**Band gaps for crystals that contain bromine**

For this exercise, 10 crystals that contain bromine were calculated with LAK in VASP 6.6.1, and the table gives their band gaps. These calculations start from structures that had already been relaxed with r2SCAN. The mean atomic mass is not a result of the calculations. It follows directly from the chemical formula.

```json
[
  {"crystal": "Ta2Br", "structure": "C2/m", "mean atomic mass (u)": 147.27, "band gap (eV)": 0.00},
  {"crystal": "BBr3", "structure": "P6_3/m", "mean atomic mass (u)": 62.63, "band gap (eV)": 0.35},
  {"crystal": "K2GeBr6", "structure": "Fm-3m", "mean atomic mass (u)": 70.03, "band gap (eV)": 1.15},
  {"crystal": "Cs2SnPbBr2Cl4", "structure": "I4/mmm", "mean atomic mass (u)": 89.33, "band gap (eV)": 1.61},
  {"crystal": "Ca6As3Br2Cl", "structure": "P31m", "mean atomic mass (u)": 55.04, "band gap (eV)": 2.26},
  {"crystal": "InBr3", "structure": "P6_3/m", "mean atomic mass (u)": 88.63, "band gap (eV)": 2.68},
  {"crystal": "BiBr3", "structure": "P6_3/m", "mean atomic mass (u)": 112.17, "band gap (eV)": 3.22},
  {"crystal": "CsBrO3", "structure": "R3m", "mean atomic mass (u)": 52.16, "band gap (eV)": 4.56},
  {"crystal": "K2BrCl", "structure": "C2/m", "mean atomic mass (u)": 48.39, "band gap (eV)": 5.12},
  {"crystal": "Li2BrCl", "structure": "Fd-3m", "mean atomic mass (u)": 32.31, "band gap (eV)": 6.35}
]
```

The largest band gap in the table is that of Li2BrCl, at 6.35 eV. At the other end stands Ta2Br, with 0.00 eV. On the whole, the band gap decreases as the mean atomic mass increases. Not every pair follows this. Although BiBr3 has a higher mean atomic mass than BBr3 (112.17 u against 62.63 u), its band gap is larger (3.22 eV against 0.35 eV). If we separate the 4 crystals that contain chlorine from the rest, the mean band gap is 3.83 eV for the first group and 1.99 eV for the second.